**A table of ionisation energy, surface energy and band gap for films with (100) faces**

For 8 films with (100) faces, the ionisation energy, surface energy and band gap were computed with PBEsol in GPAW, and the results appear in the table.

| crystal | crystal structure | film | ionisation energy (eV) | surface energy (J/m²) | band gap (eV) |
|---|---|---|---|---|---|
| SnSiO4(100) | P-42_1m | 6.7 Å | 7.716 | 1.089 | 1.9 |
| NbPO5(100) | P4/nmm | 9.7 Å | 7.566 | 1.266 | 2.3 |
| TaPO5(100) | P4/nmm | 9.7 Å | 7.566 | 1.387 | 2.5 |
| HfTiO4(100) | Pmma | 5.8 Å | 6.519 | 0.949 | 2.3 |
| ZrHfO4(100) | I-4m2 | 6.0 Å | 6.501 | 1.068 | 3.6 |
| SiO2(100) | P2_1 | 13.1 Å | 6.480 | 1.805 | 1.7 |
| AlH3(100) | Pnnm | 8.1 Å | 5.436 | 0.732 | 2.4 |
| Cu2GeSe2S(100) | Cmc2_1 | 5.8 Å | 5.105 | 0.268 | 0.7 |

Among these crystals, ZrHfO4(100) had the largest band gap, at 3.6 eV, and Cu2GeSe2S(100) the smallest, at 0.7 eV. There was no obvious pattern connecting the ionisation energy to the band gap in this set.